Below are the Young's modulus, volume per atom and elastic constant C11 of 15 crystals that contain selenium. They were calculated, not measured. The method was Stillinger-Weber, and the program was LAMMPS 22 Jul 2025.

| crystal | structure | Young's modulus (GPa) | volume per atom (Å³) | C11 (GPa) |
|---|---|---|---|---|
| Cd7Se2S5 | R3m | 94.16 | 25.6 | 112.5 |
| Zn5TeSe2S2 | R3m | 91.20 | 22.9 | 155.5 |
| Zn3CdSe3S | R3m | 89.72 | 23.2 | 127.9 |
| Zn5CdSe2S4 | P3m1 | 88.75 | 21.6 | 125.1 |
| Zn2CdHgSe2S2 | P3m1 | 84.53 | 23.9 | 114.0 |
| Cd4TeSe2S | P3m1 | 71.72 | 28.4 | 87.9 |
| ZnSe | wurtzite | 71.02 | 22.8 | 100.5 |
| Cd4Hg2Se5S | P3m1 | 70.86 | 27.3 | 94.2 |
| Cd2TeSe | P-4m2 | 62.35 | 30.7 | 80.8 |
| Hg6SeS5 | P3m1 | 62.18 | 25.6 | 98.2 |
| Hg3SeS2 | P31m | 59.65 | 26.1 | 93.8 |
| Zn4Hg2Te3Se3 | P3m1 | 59.02 | 27.0 | 90.6 |
| HgSe | zinc blende | 50.32 | 28.1 | 70.5 |
| Hg4Te2SeS | R3m | 43.81 | 29.9 | 70.9 |
| Hg4Te3Se | R3m | 41.00 | 32.2 | 66.8 |

- Crystals with a larger volume per atom mostly have a lower elastic constant C11.
- An exception appears with Zn5TeSe2S2 and Zn5CdSe2S4. With 22.9 Å³, Zn5TeSe2S2 has the larger volume per atom, while Zn5CdSe2S4 has 21.6 Å³. The elastic constant C11 of Zn5TeSe2S2, 155.5 GPa, is higher than the 125.1 GPa of Zn5CdSe2S4.
- The 6 crystals that contain zinc have a mean elastic constant C11 of 118.9 GPa. The others have a mean of 86.2 GPa.